## Volume per atom and band gap of crystals that contain oxygen: Calculated Values

The volume per atom and band gap of 14 crystals that contain oxygen were computed in VASP at the PBEsol level and are listed here. Measured band gaps are usually larger than those from PBEsol.

| crystal | volume per atom (Å³) | band gap (eV) |
|---|---|---|
| TaBi2SbO10 (P4mm) | 20.76 | 0.000 |
| Y2NiO4 (I4/mmm) | 11.90 | 0.000 |
| NiSnO3 (R3c) | 10.89 | 0.158 |
| BaSrP4O12 (P2/m) | 11.39 | 5.198 |
| Li3BiO4 (I-42m) | 11.94 | 1.393 |
| La3Y3Ta2O14 (C2) | 14.02 | 3.568 |
| In4AgAu3O8 (Imm2) | 14.66 | 0.000 |
| KLaZrTiO6 (P2/m) | 12.86 | 2.085 |
| ZrNb3O8 (P2/m) | 11.97 | 0.000 |
| Lu4S5O (C2) | 21.13 | 2.189 |
| Y3Sc3Ta2O14 (C2) | 12.33 | 3.462 |
| Ta2Nb4O15 (Cm) | 12.73 | 2.691 |
| Zn4SO3 (Pm-3m) | 11.34 | 0.748 |
| Li4Ti2SiPbO10 (P-4m2) | 11.20 | 1.818 |

BaSrP4O12 and Li4Ti2SiPbO10 match closely in volume per atom (11.39 Å³, 11.20 Å³) yet not in band gap (5.198 eV, 1.818 eV). Sorting by the volume per atom leaves the band gap without a clear pattern.